## Results for crystals of four elements: volume per atom and elastic constant C12

For 19 crystals of four elements, I calculated the volume per atom and elastic constant C12 with PBEsol in VASP 6.6.1, and the results are in the table below.

```
crystal             volume per atom (Å³)  C12 (GPa)
AlGa2InAs4 (P-42m)                 24.06      49.01
Sc3Al2InN6 (P31m)                  12.94     130.96
MgZnAl4S8 (F-43m)                  18.21      73.43
Ga3In2As2P3 (R3m)                  23.21      42.27
BaSrTi2O6 (R3m)                    12.34      92.65
MnFeNiPt (P4mm)                    12.56      69.67
Zr2SiGeO8 (I-4m2)                  11.34      76.14
CuSeCN (R3m)                       19.22      30.97
Ca2MgP2O8 (R-3m)                   10.89      70.28
TaAlNiRu (P4mm)                    13.76     148.90
Al2GaAs2P (I-4m2)                  22.00      30.57
MgPb3Te2Se2 (R3m)                  28.88      31.81
KBa2BrO6 (Fm-3m)                   14.80      39.52
Cd4TeSeS2 (P-4m2)                  27.83      32.57
InBPN (P3m1)                       13.71      71.14
Zn5TeSe2S2 (I-4m2)                 22.11      32.35
Cu2ZnSnS4 (I-42m)                  19.43      68.47
MgCd3TeSe3 (P3m1)                  29.36      39.98
InCd2CuS4 (I-42m)                  22.73      59.52
```

Of all the crystals here, TaAlNiRu has the highest elastic constant C12 (148.90 GPa) and Al2GaAs2P the lowest (30.57 GPa). There is a tendency for a larger volume per atom to come with a lower elastic constant C12. Against this, AlGa2InAs4 has a larger volume per atom than CuSeCN (24.06 Å³ against 19.22 Å³), while its elastic constant C12 is higher: 49.01 GPa against 30.97 GPa. The 5 crystals that contain selenium have a mean elastic constant C12 of 33.54 GPa, and the others one of 73.04 GPa.